Band gap, mean nearest-neighbour distance, work function and density of states near the Fermi level of films that contain sulfur

Here we look at 11 films that contain sulfur. For each one, the band gap, mean nearest-neighbour distance, work function and density of states near the Fermi level were calculated with PBE, using Quantum ESPRESSO.

```
crystal           crystal structure                     film  band gap (eV)  mean nearest-neighbour distance (Å)  work function (eV)  DOS within 0.2 eV of the Fermi level (states/eV per atom)
YS(001)                   rock salt                   11.1 Å           0.00                               2.7338                 2.4                                                       0.52
ScS(001)                          –   8 Å, Sc at the surface           0.00                               2.5056                 2.9                                                       0.46
Ti2FeS4(001)                   C2/m                   10.5 Å           0.00                               2.3736                 4.6                                                       0.79
GaW4S8(001)                   F-43m                   14.7 Å           0.00                               2.3391                 4.6                                                       0.48
Ni3TeS2(001)                      –  14 Å, Te at the surface           0.00                               2.3387                 4.0                                                       0.72
Cr3S4(001)                     C2/m                   16.2 Å           0.00                               2.3188                 5.2                                                       0.40
CuAgS2(010)                  P2_1/c                    9.5 Å           0.00                               2.2916                 5.5                                                       0.68
Ni2SeS(11-20)                 P-6m2                    3.6 Å           0.00                               2.2544                 4.8                                                       1.02
NiS(001)                          –   14 Å, S at the surface           0.00                               2.2498                 5.2                                                       0.79
ZrTiCS(11-20)                   R3m                    8.4 Å           0.00                               2.2182                 3.4                                                       0.54
Ti3Sn3S2O10(010)                  –   10 Å, S at the surface           0.00                               2.0534                 5.7                                                       0.13
```

The largest mean nearest-neighbour distance in this table is that of YS(001), 2.7338 Å, while the smallest is that of Ti3Sn3S2O10(010), 2.0534 Å. Broadly speaking, where the mean nearest-neighbour distance is larger, the work function is smaller. Not every pair follows this. The work function of Cr3S4(001) (5.2 eV) is larger than that of ZrTiCS(11-20) (3.4 eV), even though Cr3S4(001) has a larger mean nearest-neighbour distance, 2.3188 Å against 2.2182 Å.